Below: band gap on the k-point mesh, formation energy and maximum atomic spin moment for 9 crystals of four elements, as calculated with PBE+U in VASP. Zero stands for any gap under 0.1 eV.

| crystal | gap on the k-point mesh (eV) | formation energy (eV/atom) | max. spin moment of an atom (μB) |
|---|---|---|---|
| CsVSi3O9 (P-6c2) | 1.6 | −2.901 | 0.00 |
| Ba3V3B2O12 (P-62m) | 0.5 | −2.893 | 1.05 |
| Rb2NiSi2O6 (C222_1) | 3.6 | −2.576 | 1.79 |
| BaLaVO4 (I4mm) | 1.3 | −3.181 | 1.83 |
| CsLaMnO4 (P4/nmm) | 0.0 | −2.534 | 3.15 |
| Sr2FeSi2O7 (P-42_1m) | 2.9 | −3.132 | 3.72 |
| NaMnS2O8 (P321) | 0.0 | −1.943 | 4.38 |
| EuIn2IrSn2 (Cmcm) | 0.0 | −0.421 | 6.74 |
| Gd3Ga3CoPd2 (P-6) | 0.0 | −0.687 | 6.96 |

- The table showed a tendency for the formation energy to be lower in crystals whose band gap on the k-point mesh was larger.
- Rb2NiSi2O6 and BaLaVO4 were one exception. Although Rb2NiSi2O6 had the larger band gap on the k-point mesh (3.6 eV, against 1.3 eV for BaLaVO4), its formation energy of −2.576 eV/atom was higher than the −3.181 eV/atom of BaLaVO4.
- The mean band gap on the k-point mesh was 2.7 eV among the 3 crystals that contain silicon and 0.3 eV among the rest.